For 10 films that contain silicon, the following table gives the work function and density of states near the Fermi level as calculated with PBE in GPAW.

```
crystal              crystal structure                     film  work function (eV)  DOS within 0.2 eV of the Fermi level (states/eV per atom)
SiC(001)                     rock salt                   12.2 Å                 4.6                                                       0.24
Ba2Ca3Al5Si5(11-20)                  –  10 Å, Ba at the surface                 3.1                                                       0.43
W2MoSi6(100)                      C2/m                    5.9 Å                 4.9                                                       0.49
CoPtMo2Si2(110)                      –   8 Å, Pt at the surface                 4.8                                                       0.53
NiPdSiGe(010)                        –  12 Å, Ge at the surface                 4.7                                                       0.54
Ta3SiGe5(001)                       C2                   13.5 Å                 4.5                                                       0.54
ZrTaSi4(001)                         –   9 Å, Zr at the surface                 3.5                                                       0.56
VW2Si4Ge2(010)                    Fmmm                   12.0 Å                 4.3                                                       0.63
NiMoSi(110)               half-Heusler                    4.0 Å                 4.6                                                       0.72
Ti2GaSi(010)                    Pmc2_1                    5.1 Å                 4.4                                                       1.15
```

Comparing the work function with the density of states near the Fermi level, we see no consistent pattern in this table.